I calculated the formation energy and lattice parameter a of 16 crystals of space group P4/nbm with PBE, using VASP 6.6.1, and the values are collected in the table below. The mean atomic mass is not something I calculated. It follows directly from the formula.

```
crystal,mean atomic mass (u),formation energy (eV/atom),a (Å)
SiCO4,17.3,-0.90,4.63
GeCO4,24.8,-0.64,4.96
HfTiO4,48.4,-3.26,5.09
SnCO4,32.5,-0.94,5.12
ZrTiO4,33.8,-3.22,5.13
ZrHfO4,55.6,-3.45,5.13
ZrGeO4,38.0,-2.51,5.18
PbCO4,47.2,-0.77,5.70
Tb2MnAl12,46.4,-0.19,5.90
Tb2Ga12Co,80.9,-0.35,5.96
Ho2Ga12Ni,81.7,-0.35,6.00
Dy2Ga12Ni,81.4,-0.36,6.00
Tb2Ga12Ni,80.9,-0.37,6.01
Nd2Ga12Ni,78.9,-0.40,6.07
NiBi4,178.9,0.03,6.59
PtBi4,206.2,-0.11,6.72
```

As far as I can see, lattice parameter a and formation energy tend to rise together here. I'd point out Nd2Ga12Ni and Tb2MnAl12 as a counterexample. Nd2Ga12Ni has a lattice parameter a of 6.07 Å and Tb2MnAl12 one of 5.90 Å, while their formation energies are −0.40 eV/atom and −0.19 eV/atom, so the formation energy of Nd2Ga12Ni is lower. The formation energy ranges from −3.45 eV/atom for ZrHfO4 up to 0.03 eV/atom for NiBi4. If I take only the 3 crystals that contain zirconium, the formation energy averages −3.06 eV/atom. The others average −0.66 eV/atom.